**Crystals that contain phosphorus and their calculated band gap and volume per atom**

Below are the band gap and volume per atom of 8 crystals that contain phosphorus. They were calculated with r2SCAN+D3(BJ). The program was the unnamed code. Unlike the other columns, the mean atomic mass does not come from the calculations. It is read off the formula.

| crystal | structure | mean atomic mass (u) | band gap (eV) | volume per atom (Å³) |
|---|---|---|---|---|
| GaP | wurtzite | 50 | 1.8 | 19.98 |
| GaB5PN5 | P3m1 | 19 | 0.0 | 10.05 |
| In7As6P | R3 | 92 | 0.3 | 27.68 |
| As3PS6 | Pm | 45 | 0.8 | 21.93 |
| AlB5PN5 | P3m1 | 15 | 0.0 | 9.99 |
| InB5PN5 | P3m1 | 22 | 0.0 | 10.55 |
| AlInP2 | R3m | 51 | 1.7 | 22.73 |
| GaInAsP | R3m | 73 | 0.8 | 23.91 |

The table shows a tendency. The volume per atom mostly grows with the mean atomic mass. Compare GaP with As3PS6. The mean atomic mass is higher for GaP (50 u against 45 u). The volume per atom is smaller for GaP (19.98 Å³ against 21.93 Å³). This runs against the tendency. Of the crystals in the table, 3 contain boron. For these, the volume per atom averages 10.20 Å³. For the rest, it averages 23.25 Å³. No crystal in the table has a volume per atom above that of In7As6P, which is 27.68 Å³. None has a volume per atom below that of AlB5PN5, which is 9.99 Å³.